The table lists the volume per atom and density of 6 crystals that contain tellurium, calculated with r2SCAN+SOC in the unnamed code. The formula alone fixes the mean atomic mass, so this column is not a calculated result.

| crystal | volume per atom (Å³) | density (g/cm³) | mean atomic mass (u) |
|---|---|---|---|
| BeTe (zinc blende) | 22.63 | 5.01 | 68.3 |
| SiTe2 (CdI2 type) | 29.45 | 5.32 | 94.4 |
| NiTe2 (CdI2 type) | 23.46 | 7.41 | 104.6 |
| CoTe2 (CdI2 type) | 23.26 | 7.48 | 104.7 |
| AsTe2 (CdI2 type) | 28.11 | 6.50 | 110.0 |
| PdTe (NiAs type) | 21.76 | 8.93 | 117.0 |

The density ranges from 5.01 g/cm³ for BeTe to 8.93 g/cm³ for PdTe. A higher mean atomic mass tends to go with a higher density in this table. AsTe2 departs from this tendency: its mean atomic mass is higher than that of NiTe2 (110.0 u against 104.6 u), yet its density is lower (6.50 g/cm³ against 7.41 g/cm³). The atoms of AsTe2 are heavier on average, yet AsTe2 is less dense than NiTe2. They take up more room, 28.11 Å³ per atom against 23.46 Å³, and since density is the mean atomic mass divided by the volume per atom, this accounts for the difference.